The table lists density, mean nearest-neighbour distance and formation energy for 10 crystals of space group Pmm2, calculated with PET-OMAD-S in UPET 0.3.1. Unlike the other values, the mean atomic mass follows directly from the formula.

\begin{tabular}{lrrrr}
\hline
crystal & density (g/cm³) & mean nearest-neighbour distance (Å) & formation energy (eV/atom) & mean atomic mass (u) \\
\hline
Al2In2PN3 & 4.99 & 2.0436 & -0.4946 & 44.57 \\
Y2AlInN4 & 6.26 & 2.2366 & -1.0977 & 46.96 \\
ZrTiTa2N4 & 11.03 & 2.1691 & -1.6215 & 69.63 \\
ZrNbSiGe & 6.88 & 2.6404 & -0.5046 & 71.21 \\
SiGe2Sn & 4.90 & 2.4850 & 0.0765 & 73.01 \\
AlCu6Pb & 9.54 & 2.5359 & 0.0193 & 76.93 \\
AlIn3SbAs3 & 5.26 & 2.5739 & -0.1935 & 89.75 \\
HfNbSiGe & 9.11 & 2.6362 & -0.4583 & 93.03 \\
NbW3Si4 & 10.54 & 2.5127 & -0.2162 & 94.60 \\
Lu2In3Sn3 & 9.07 & 3.1678 & -0.4132 & 131.32 \\
\hline
\end{tabular}

At the top in mean nearest-neighbour distance stands Lu2In3Sn3 with 3.1678 Å, at the bottom Al2In2PN3 with 2.0436 Å. Crystals with a higher mean atomic mass tend to have a larger mean nearest-neighbour distance as well. Exceptions exist, among them NbW3Si4 and ZrNbSiGe. The mean atomic mass of NbW3Si4 is higher (94.60 u versus 71.21 u), while its mean nearest-neighbour distance is smaller (2.5127 Å versus 2.6404 Å).